Calculated outward shift of the neighbours and density of states near the Fermi level for zirconium vacancies in crystals that contain nitrogen

The table lists the outward shift of the neighbours and density of states near the Fermi level of 11 zirconium vacancies in crystals that contain nitrogen, as calculated with PBEsol in Quantum ESPRESSO.

```
crystal    crystal structure                                              defect  mean outward shift of neighbours (Å)  DOS within 0.4 eV of the Fermi level (states/eV per atom)
Zr3N2                   R-3c                        Zr vacancy, cell of 29 atoms                                  0.13                                                      0.533
Zr4Al2CN               P-3m1          Zr vacancy (next to 3 C), cell of 31 atoms                                  0.12                                                      0.515
ZrTi3N4                Pm-3m                        Zr vacancy, cell of 31 atoms                                 -0.03                                                      0.395
ZrHfTi2N4               Pmmm                        Zr vacancy, cell of 31 atoms                                  0.00                                                      0.366
ZrTiN2                  R-3m                        Zr vacancy, cell of 31 atoms                                  0.06                                                      0.330
Zr3Hf2N5                C2/m          Zr vacancy (site 1 of 2), cell of 29 atoms                                  0.08                                                      0.256
ZrHfN2                 P-6m2                        Zr vacancy, cell of 35 atoms                                  0.09                                                      0.256
Zr2Hf2CN3              P-3m1                        Zr vacancy, cell of 31 atoms                                  0.10                                                      0.255
Zr5CN4                  R-3m          Zr vacancy (site 3 of 3), cell of 29 atoms                                  0.10                                                      0.254
Zr2HfCN2                P3m1  Zr vacancy (next to 3 C and 3 N), cell of 23 atoms                                  0.09                                                      0.180
Sc3ZrN4                Pm-3m                        Zr vacancy, cell of 31 atoms                                  0.12                                                      0.065
```

An outward shift of the neighbours of 0.13 Å is calculated for the Zr vacancy in Zr3N2, the largest value in the table. The smallest, -0.03 Å, belongs to the Zr vacancy in ZrTi3N4. No clear relation between the density of states near the Fermi level and the outward shift of the neighbours is seen in this table. A mean outward shift of the neighbours of 0.01 Å is found for the 3 crystals that contain titanium, compared with 0.10 Å for the rest.